Calculated electron affinity, ionisation energy and band gap for sheets that contain sulfur

Below are electron affinity, ionisation energy and band gap of 16 sheets that contain sulfur. All values come from r2SCAN+rVV10 calculations in VASP. Before the calculations, each structure was relaxed with r2SCAN+D3(BJ).

| crystal | form | electron affinity (eV) | ionisation energy (eV) | band gap (eV) |
|---|---|---|---|---|
| Bi2Te2S | 2 layers | 4.564 | 5.44 | 0.872 |
| Cu2WS4 | 4 layers | 4.210 | 5.89 | 1.684 |
| ZrSnS4 | 3 layers | 6.398 | 6.91 | 0.512 |
| InS | 2 layers | 4.523 | 6.37 | 1.845 |
| Pt2SnS6 | single layer | 4.720 | 6.43 | 1.711 |
| In2SeS | 2 layers | 4.467 | 6.13 | 1.662 |
| Nb2SeS3Br4 | 3 layers | 4.271 | 5.75 | 1.476 |
| Zr3Se2S4 | single layer | 5.225 | 6.48 | 1.253 |
| ZrSn3S8 | single layer | 5.842 | 6.96 | 1.119 |
| Mo2SeS3 | 2 layers | 4.073 | 5.24 | 1.166 |
| HfTiSe2S2 | 3 layers | 5.575 | 5.88 | 0.304 |
| PtSeS | 2 layers | 5.105 | 6.27 | 1.163 |
| ZrHfS4 | 3 layers | 5.285 | 6.74 | 1.450 |
| HfSeS | single layer | 5.109 | 6.19 | 1.018 |
| ZrHf2TiS8 | 2 layers | 5.649 | 6.57 | 0.921 |
| WS2 | 4 layers | 4.054 | 5.31 | 1.260 |

The ionisation energy is highest for ZrSn3S8, at 6.96 eV, and lowest for Mo2SeS3, at 5.24 eV. In most cases, the electron affinity increases as the ionisation energy does. One exception is InS compared with HfTiSe2S2: its ionisation energy is higher (6.37 eV against 5.88 eV), but its electron affinity is smaller (4.523 eV against 5.575 eV). A further deviation concerns Cu2WS4 and Bi2Te2S. Although Cu2WS4 has the higher ionisation energy (5.89 eV, compared with 5.44 eV for Bi2Te2S), its electron affinity is smaller, at 4.210 eV compared with 4.564 eV for Bi2Te2S. The ionisation energy of Cu2WS4 (5.89 eV) is close to that of HfTiSe2S2 (5.88 eV), yet their electron affinity differs clearly, 4.210 eV against 5.575 eV.